The table lists the maximum atomic spin moment, formation energy and volume per atom of 8 crystals that contain zirconium. I calculated all values with PBE in VASP.

```
crystal              max. spin moment of an atom (μB)  formation energy (eV/atom)  volume per atom (Å³)
Zr9Cr4Fe (P6_3/mmc)                               0.9                        0.02                  18.8
Zr3TiMn8 (P3m1)                                   1.3                       -0.19                  13.9
ZrVAl (Amm2)                                      0.0                       -0.28                  17.4
Zr2Mn3Ge (Ama2)                                   1.5                       -0.36                  15.1
ZrCo3Si4 (Pmm2)                                   0.2                       -0.38                  13.0
ZrCo3B4 (P6_3/m)                                  0.0                       -0.46                   9.2
Zr6Fe16Si7 (Fm-3m)                                0.8                       -0.56                  12.9
Ce2ZrCoO6 (Fm-3m)                                 1.1                       -2.62                  12.6
```

The volume per atom and the formation energy tend to move together in this set: crystals with a larger volume per atom usually have a higher formation energy. An exception to this is ZrVAl. Its volume per atom (17.4 Å³) is larger than that of Zr3TiMn8 (13.9 Å³), yet its formation energy (-0.28 eV/atom) is lower than the -0.19 eV/atom of Zr3TiMn8.